### Data on films that contain bromine: electron affinity and minimum direct gap

Calculated with HSE06@PBE in GPAW 26.7.0, the electron affinity and minimum direct gap of 12 films that contain bromine are set out below. The structures used had previously been relaxed with r2SCAN.

```
crystal         crystal structure                               film  electron affinity (eV)  minimum direct gap (eV)
KBrO3(11-20)                  R3m                              5.9 Å                   1.637                      6.1
NaBrO3(001)                 P2_13                             13.3 Å                   1.709                      6.2
CaBrCl(110)                  P2/m                             14.2 Å                   1.901                      5.9
Ca2BrN(11-20)                R-3m                              5.5 Å                   2.107                      1.5
K5Br2Cl3(100)                C2/m                             19.9 Å                   2.230                      5.1
CsCdBr3(10-10)           P6_3/mmc                             19.8 Å                   2.428                      4.1
MgInBr3(001)                 Pnma                              7.6 Å                   2.756                      4.0
KAgBr2(10-10)               P-3m1                             11.0 Å                   2.994                      3.5
PbHBrO(100)                  Pnma                              3.6 Å                   3.038                      3.8
AgBr(110)               rock salt                             14.0 Å                   4.438                      2.1
Cs2PtBr6(110)               Fm-3m                              7.5 Å                   4.477                      2.7
Si2Ge2Br(0001)                  –  13 Å, H-capped, Br at the surface                   4.642                      1.3
```

There is a general tendency for a larger minimum direct gap to be accompanied by a smaller electron affinity. One departure from the tendency involves PbHBrO(100) and Ca2BrN(11-20). Although PbHBrO(100) has the larger minimum direct gap of the two, at 3.8 eV against 1.5 eV, its electron affinity of 3.038 eV is larger than the 2.107 eV of Ca2BrN(11-20). Taking the 3 crystals that contain oxygen separately gives a mean minimum direct gap of 5.4 eV, while the remaining crystals average 3.4 eV.